Crystals of space group P4/mmm that contain oxygen: density and maximum zone-centre phonon frequency without LO shift

Calculations with SevenNet-l3i5, carried out in SevenNet 0.13.0, provide the density and maximum zone-centre phonon frequency without LO shift of the 15 crystals of space group P4/mmm that contain oxygen listed in the table below.

```
crystal    density (g/cm³)  max. phonon at Γ, no LO shift (cm⁻¹)
Gd2TiAlO6             7.21                                780.70
CsLaSb2O7             5.78                                803.76
Ti2Pb2O5              7.52                                627.57
Ca2ZrHfO6             5.24                                839.15
KScTi2O6              3.94                                842.08
Mg2ZrHfO6             4.98                                877.61
AlNiBi2O6             9.06                                657.20
LiNb2BiO6             6.25                                708.79
LiInO2                6.02                                664.56
CsLaP2O7              5.37                               1139.89
Ca2NbSnO6             4.78                                678.38
SrAl2SnO6             5.52                                794.96
ZrSiGe2O6             4.94                                891.63
Lu2YAlO6              6.45                                593.28
Ba2TiVO6              6.01                                523.77
```

The maximum zone-centre phonon frequency without LO shift ranges from 523.77 cm⁻¹ for Ba2TiVO6 to 1139.89 cm⁻¹ for CsLaP2O7. In most cases, a higher density is accompanied by a lower maximum zone-centre phonon frequency without LO shift. Compared with Ba2TiVO6, Gd2TiAlO6 has the higher density (7.21 g/cm³ against 6.01 g/cm³) and nevertheless the higher maximum zone-centre phonon frequency without LO shift (780.70 cm⁻¹ against 523.77 cm⁻¹), contrary to the tendency. Separating the 3 crystals that contain zirconium from the remainder gives mean values of the maximum zone-centre phonon frequency without LO shift of 869.46 cm⁻¹ and 734.58 cm⁻¹, respectively.